# Calculated mean nearest-neighbour distance, maximum zone-centre phonon frequency without LO shift and density of crystals that contain cadmium

The table below lists the mean nearest-neighbour distance, maximum zone-centre phonon frequency without LO shift and density of 10 crystals that contain cadmium, as calculated with MACE-MPA-0 in MACE 0.3.16.

```
crystal             mean nearest-neighbour distance (Å)  max. phonon at Γ, no LO shift (cm⁻¹)  density (g/cm³)
Cd4B3SbO10 (Cm)                                   1.659                               1291.61             5.51
TiCd2GeO6 (R3)                                    1.976                                651.71             6.08
Mg2Zn3CdO6 (Cm)                                   2.006                                568.18             4.83
Tl2CdSe2O6 (R-3m)                                 2.025                                713.21             6.53
CaZn2Cd3O6 (P3m1)                                 2.116                                516.62             5.36
Mn2CdSe2S (Imm2)                                  2.511                                270.49             4.33
Mg2CdSnS4 (P4/mmm)                                2.672                                298.64             4.08
CaCd2As2 (P-3m1)                                  2.811                                160.89             5.53
Cd2TeSe (P4/mmm)                                  2.962                                122.08             6.78
CaCd (CsCl type)                                  3.337                                130.54             4.42
```

A tendency can be seen for the mean nearest-neighbour distance to be smaller in those crystals whose maximum zone-centre phonon frequency without LO shift is higher. The tendency does not hold for Tl2CdSe2O6 and TiCd2GeO6. With a maximum zone-centre phonon frequency without LO shift of 713.21 cm⁻¹, Tl2CdSe2O6 exceeds TiCd2GeO6 (651.71 cm⁻¹) in this respect, but its mean nearest-neighbour distance of 2.025 Å is larger than that of TiCd2GeO6, which is 1.976 Å. The mean nearest-neighbour distance ranges from 1.659 Å for Cd4B3SbO10 to 3.337 Å for CaCd.